Change in volume per atom and distance to the site's neighbours across point defects in crystals that contain phosphorus

Each row is one of 14 point defects in crystals that contain phosphorus, with its calculated change in volume per atom and distance to the site's neighbours. The method was CHGNet 0.3.0, and the program was the chgnet package.

\begin{tabular}{lrrrr}
\hline
crystal & crystal structure & defect & change in volume (\%) & mean distance to neighbours (Å) \\
\hline
Al4PN3 & P3m1 & 16.7\% C & 1.8 & 1.9553 \\
Ir2P & antifluorite & Au-doped, cell of 24 atoms & 1.1 & 2.5379 \\
Al2In3AsP4 & Cm & Ti-doped, cell of 30 atoms & -1.1 & 2.4033 \\
In4As3P & Amm2 & 6.25\% Pb & 1.0 & 2.8051 \\
Ga2InP3 & Imm2 & 16.7\% Si, −1\% biaxial strain in the (001) plane & 0.1 & 2.4531 \\
BP & zinc blende & Ge-doped, cell of 32 atoms & 0.9 & 2.0913 \\
AlP & zinc blende & Sb-doped, cell of 54 atoms & 0.8 & 2.6490 \\
Al3GaP4 & P-43m & Ge-doped, cell of 32 atoms & -0.2 & 2.3908 \\
Al2BP3 & P3m1 & 8.33\% Se & 0.3 & 2.5133 \\
NbP & Fdd2 & 5.56\% S, +0.75\% biaxial strain in the (110) plane & -0.1 & 2.5723 \\
CdP2 & Pna2\_1 & Ge-doped, cell of 24 atoms & 1.0 & 2.3489 \\
Al3As2P & P3m1 & Ge-doped, cell of 24 atoms & 1.8 & 2.4919 \\
Al2AsP & R3m & Se-doped, cell of 32 atoms & 0.6 & 2.6014 \\
Mo2As3P & Cm & 5.56\% Si & -0.5 & 2.7154 \\
\hline
\end{tabular}

The distance to the site's neighbours of In4As3P with 6.25% Pb is the largest here, at 2.8051 Å. That of Al4PN3 with 16.7% C is the smallest, at 1.9553 Å. No clear link between change in volume per atom and distance to the site's neighbours appears here. Of the crystals, 5 contain arsenic. Their mean distance to the site's neighbours is 2.6034 Å, against 2.3902 Å for the others.